We report here the minimum direct gap, effective hole mass and formation energy of 6 crystals of space group P-3m1 that contain tellurium. Each value comes from a PBE calculation run in VASP 6.6.1.

```
crystal     minimum direct gap (eV)  hole mass (mₑ)  formation energy (eV/atom)
La2TeS2                       2.166            0.53                       -2.05
NaLiAg2Te2                    0.537            0.19                       -0.54
NaLiCu2Te2                    0.821            0.23                       -0.51
MgSnPb4Te6                    0.645            0.13                       -0.45
CdSnPb4Te6                    0.662            0.18                       -0.37
Ge3Te2S                       0.375            0.03                       -0.09
```

The formation energy and the effective hole mass tend to move in opposite directions: a higher formation energy usually comes with a smaller effective hole mass. An exception is found in NaLiCu2Te2 and NaLiAg2Te2. The formation energy is -0.51 eV/atom for NaLiCu2Te2 and -0.54 eV/atom for NaLiAg2Te2, so NaLiCu2Te2 has the higher formation energy, while its effective hole mass, 0.23 mₑ, is larger than that of NaLiAg2Te2, 0.19 mₑ. At the upper end of the formation energy column stands Ge3Te2S with -0.09 eV/atom. At the lower end stands La2TeS2 with -2.05 eV/atom.